# Table of electron affinity and mean nearest-neighbour distance for films that contain silicon

Here we collect 9 films that contain silicon and list their electron affinity and mean nearest-neighbour distance. All values were calculated with PBE, using the unnamed code.

```
crystal,crystal structure,film,electron affinity (eV),mean nearest-neighbour distance (Å)
SiO2(10-10),P3_121,15.9 Å,4.9,1.601
Si2GeC(11-20),R3m,3.4 Å,4.2,1.938
Si2GeSnC2(11-20),P3m1,7.1 Å,4.2,1.982
SiGeO4(001),P2_1,14.3 Å,5.3,1.654
Mg4SiGe(101),P4/mmm,3.6 Å,2.9,2.716
Si5Pb3(11-20),R3m,4.3 Å,4.3,2.507
SnSiO4(100),I-4,10.5 Å,5.5,1.702
TiSiO4(100),Cmmm,6.3 Å,4.6,1.761
Si4Ge2SnC3(11-20),R3m,3.5 Å,4.0,1.984
```

Of all the crystals listed, Mg4SiGe(101) has the largest mean nearest-neighbour distance (2.716 Å) and SiO2(10-10) the smallest (1.601 Å). In most cases, going to a crystal with a larger electron affinity brings a smaller mean nearest-neighbour distance. SnSiO4(100) and SiO2(10-10) run against this: SnSiO4(100) has the larger electron affinity (5.5 eV against 4.9 eV), yet its mean nearest-neighbour distance is larger (1.702 Å against 1.601 Å).